This table contains 9 crystals that contain gallium together with their density, volume per atom and minimum direct gap, each calculated with MS0 as implemented in VASP.

```
crystal     structure  density (g/cm³)  volume per atom (Å³)  minimum direct gap (eV)
GaAgTe2         I-42d             5.98                30.026                      0.4
Ga3SbAsP         Imm2             5.06                23.914                      0.6
Ga2In2AsP3        R3m             4.68                23.823                      0.9
AgGaS2          I-42d             4.64                21.605                      1.5
Ga3AsP2          Imm2             4.52                21.169                      1.8
Ga2TeS2        I4_1md             4.17                26.385                      2.7
LaGaO3           R-3c             7.18                11.870                      4.2
ScGaO3           R-3c             5.20                10.393                      4.3
LuGaO3           R-3c             9.05                10.745                      4.3
```

With some exceptions, the crystals with a larger volume per atom are those with a smaller minimum direct gap. An exception is Ga2TeS2: its volume per atom is larger than that of Ga2In2AsP3 (26.385 Å³ against 23.823 Å³), yet its minimum direct gap is larger (2.7 eV against 0.9 eV). For the 3 crystals that contain oxygen, the mean volume per atom is 11.003 Å³. For the remaining crystals it is 24.487 Å³. Of the crystals in the table, GaAgTe2 has the largest volume per atom (30.026 Å³) and ScGaO3 the smallest volume per atom (10.393 Å³).